Data brief: maximum gap near the Fermi level and maximum atomic spin moment of point defects in crystals that contain lithium

The table lists maximum gap near the Fermi level and maximum atomic spin moment for 10 point defects in crystals that contain lithium. All values were calculated with LDA in GPAW 26.7.0. These calculations start from structures relaxed with r2SCAN.

```
crystal     crystal structure                                   defect  max. gap near the Fermi level (eV)  max. spin moment of an atom (μB)
LiGe2N3                Cmc2_1                C-doped, cell of 36 atoms                               1.777                             0.236
Li7NbO6                    R3        Nb interstitial, cell of 29 atoms                               2.358                             0.569
LiC                      Immm  far pair of B dopants, cell of 32 atoms                               1.751                             0.137
LiSi2N3                Cmc2_1         H interstitial, cell of 37 atoms                               3.396                             0.081
LiInTe2                 I-42d      Li-on-In antisite, cell of 32 atoms                               1.317                             0.000
Li2TiO3                  C2/c      Li-on-Ti antisite, cell of 36 atoms                               2.331                             0.361
LiIO3                    P6_3                W-doped, cell of 30 atoms                               3.284                             0.147
LiAsF6                    R-3               Sn-doped, cell of 32 atoms                               5.409                             0.094
LiNbO3                    R3c               Pt-doped, cell of 40 atoms                               1.714                             0.352
Li2In2SeS3                 C2                                  16.7% P                               1.028                             0.273
```

In this set, the maximum atomic spin moment does not follow the maximum gap near the Fermi level in any clear way. For maximum gap near the Fermi level, Sn-doped LiAsF6 leads with 5.409 eV. Li2In2SeS3 with 16.7% P comes last with 1.028 eV.